# Table of computed bulk modulus and band gap for crystals with the half-Heusler structure

Calculations with LDA in SIESTA 5.4.2 provided the bulk modulus and band gap of the 12 crystals with the half-Heusler structure collected in the following table. The mean atomic mass requires no calculation of the crystal, since it is fixed by the chemical formula.

| crystal | bulk modulus (GPa) | band gap (eV) | mean atomic mass (u) |
|---|---|---|---|
| CoSiGe | 157 | 0.00 | 53.22 |
| ZnGaAu | 110 | 0.00 | 110.69 |
| AlInPt | 132 | 0.00 | 112.29 |
| AlGaAu | 108 | 0.00 | 97.89 |
| LiAlGe | 65 | 0.00 | 35.52 |
| YNiBi | 101 | 0.25 | 118.86 |
| VFeSb | 205 | 0.28 | 76.18 |
| NbFeSb | 200 | 0.50 | 90.17 |
| VCoSi | 219 | 0.51 | 45.99 |
| HfPtGe | 184 | 1.22 | 148.73 |
| ZrPtGe | 172 | 1.28 | 119.64 |
| HfPtSi | 185 | 1.39 | 133.89 |

The bulk modulus ranges from 65 GPa for LiAlGe to 219 GPa for VCoSi. Crystals with a higher bulk modulus generally have a larger band gap as well, although the relation is not strict. A counterexample is provided by VFeSb and ZrPtGe. With a bulk modulus of 205 GPa, VFeSb exceeds the 172 GPa of ZrPtGe in this respect, yet its band gap is smaller: 0.28 eV, as opposed to 1.28 eV for ZrPtGe. The 3 crystals that contain aluminium have a mean bulk modulus of 102 GPa, while the remaining crystals have a mean of 170 GPa.